**Volume per atom and formation energy of crystals that contain carbon**

Calculations with PBE in SIESTA 5.4.2 gave the volume per atom and formation energy of 6 crystals that contain carbon. The table below shows the results.

| crystal | structure | volume per atom (Å³) | formation energy (eV/atom) |
|---|---|---|---|
| Hf2CN | P4/mmm | 12.19 | -1.5320 |
| ZrVC2 | R-3m | 10.99 | -0.6535 |
| Zr3C | R-3c | 19.04 | -0.4521 |
| TaNbWC3 | P3m1 | 11.03 | -0.3834 |
| Hf4SiC | Imma | 19.23 | -0.3639 |
| Si4Sn5C3 | Cm | 20.55 | 0.5433 |

Crystals with a higher formation energy mostly have a larger volume per atom as well. The tendency does not hold for ZrVC2 and Hf2CN. The formation energy of ZrVC2 is higher: -0.6535 eV/atom against -1.5320 eV/atom. But its volume per atom is smaller: 10.99 Å³ against 12.19 Å³. Among these crystals, the formation energy is highest for Si4Sn5C3 and lowest for Hf2CN. The values are 0.5433 eV/atom and -1.5320 eV/atom.